# Calculated values of net spin moment per atom and magnetocrystalline anisotropy per volume for crystals of space group I4/mmm

Calculated net spin moment per atom and magnetocrystalline anisotropy per volume of 6 crystals of space group I4/mmm are collected in the table. All values were obtained with PBEsol in VASP 6.6.1.

```
crystal   net moment per atom (μB)  magnetic anisotropy per volume, positive for an easy axis (MJ/m³)
MnN                          0.000                                                              0.910
Fe2CoNi                      1.765                                                              0.793
Cr2Pd5Pt                     0.637                                                              3.961
AlFe7                        1.751                                                             -0.304
Fe2CoPd                      1.802                                                              1.021
MnGaNi2                      1.006                                                             -1.461
```

The highest magnetocrystalline anisotropy per volume in the set belongs to Cr2Pd5Pt, at 3.961 MJ/m³, while MnGaNi2 has the lowest magnetocrystalline anisotropy per volume, at -1.461 MJ/m³. Ordering the crystals by magnetocrystalline anisotropy per volume does not produce a recognizable trend in the net spin moment per atom.